Calculations with PBEsol in FLEUR were carried out for 9 crystals that contain silicon, and the resulting densities of states near the Fermi level are collected in the table. Geometries were taken from a previous relaxation with r2SCAN. The column with the mean atomic mass is derived from the formula, not from the calculated results.

```
crystal,mean atomic mass (u),DOS within 0.2 eV of the Fermi level (states/eV per atom)
Nb3Si (Pm-3n),77,1.355
VSi2 (P6_422),36,0.577
BaAlSi (P-6m2),64,0.565
TiSi2 (Fddd),35,0.371
CoSi2 (fluorite),38,0.339
Ni3PtSiGe3 (Pm),77,0.334
HfWSi4 (Cmmm),79,0.326
HfSiGe (F222),93,0.315
Pd2SiGe (P2_1),78,0.285
```

- The highest density of states near the Fermi level in the table is found for Nb3Si (1.355 states/eV per atom), and the lowest density of states near the Fermi level for Pd2SiGe (0.285 states/eV per atom).
- A higher density of states near the Fermi level mostly goes together with a lower mean atomic mass in this table.
- An exception is found for Nb3Si and TiSi2: Nb3Si has the higher density of states near the Fermi level of the two (1.355 states/eV per atom against 0.371 states/eV per atom), yet its mean atomic mass is higher (77 u against 35 u).
- The mean atomic mass of CoSi2 (38 u) and that of Ni3PtSiGe3 (77 u) differ clearly, even though their density of states near the Fermi level is almost the same (0.339 states/eV per atom and 0.334 states/eV per atom).